### Values of band gaps for crystals of space group Cm

Below are 7 crystals of space group Cm. Their band gaps come from calculations with HSE06, run in VASP. Before these calculations, each structure had been relaxed with rVV10. One column needs no calculation at all. The mean atomic mass comes straight from the chemical formula.

| crystal | band gap (eV) | mean atomic mass (u) |
|---|---|---|
| AlB2PN2 | 2.264 | 17.93 |
| AlB2AsN2 | 2.025 | 25.26 |
| AlB2SbN2 | 0.718 | 33.06 |
| Ge3Sn5O8 | 1.367 | 58.71 |
| Ge6Sn2TeSe6S | 1.225 | 81.67 |
| SnSb2Te2Se2 | 0.000 | 110.77 |
| ScBiSb2Te6 | 0.912 | 126.31 |

- The band gap is largest for AlB2PN2 (2.264 eV) and smallest for SnSb2Te2Se2 (0.000 eV).
- Compare the columns for band gap and mean atomic mass. Where the band gap is larger, the mean atomic mass is mostly lower.
- Not every pair fits. Compare Ge6Sn2TeSe6S (band gap 1.225 eV, mean atomic mass 81.67 u) with AlB2SbN2 (band gap 0.718 eV, mean atomic mass 33.06 u). The band gap is larger for Ge6Sn2TeSe6S, and yet the mean atomic mass is higher.
- In AlB2PN2 2.264 eV, AlB2AsN2 2.025 eV, AlB2SbN2 0.718 eV, a single element is swapped for the next member of its group. With each swap the band gap goes down.